Calculated density of states near the Fermi level, mean nearest-neighbour distance and lattice parameter c of crystals with the hcp structure

The following values of the density of states near the Fermi level, mean nearest-neighbour distance and lattice parameter c refer to 8 crystals with the hcp structure and were obtained from r2SCAN+rVV10 calculations performed with VASP.

```
crystal  DOS within 0.2 eV of the Fermi level (states/eV per atom)  mean nearest-neighbour distance (Å)  c (Å)
Y                                                              1.8                                3.540   5.67
Lu                                                             1.6                                3.378   5.42
Zr                                                             0.9                                3.177   5.14
Al                                                             0.4                                2.818   4.63
Ir                                                             1.2                                2.719   4.43
Rh                                                             1.6                                2.672   4.34
Ni                                                             1.5                                2.438   4.06
Be                                                             0.1                                2.213   3.57
```

Among the crystals listed, Y has the largest mean nearest-neighbour distance, at 3.540 Å, and Be the smallest, at 2.213 Å. In this table, ranking the crystals by lattice parameter c and ranking them by mean nearest-neighbour distance give identical sequences.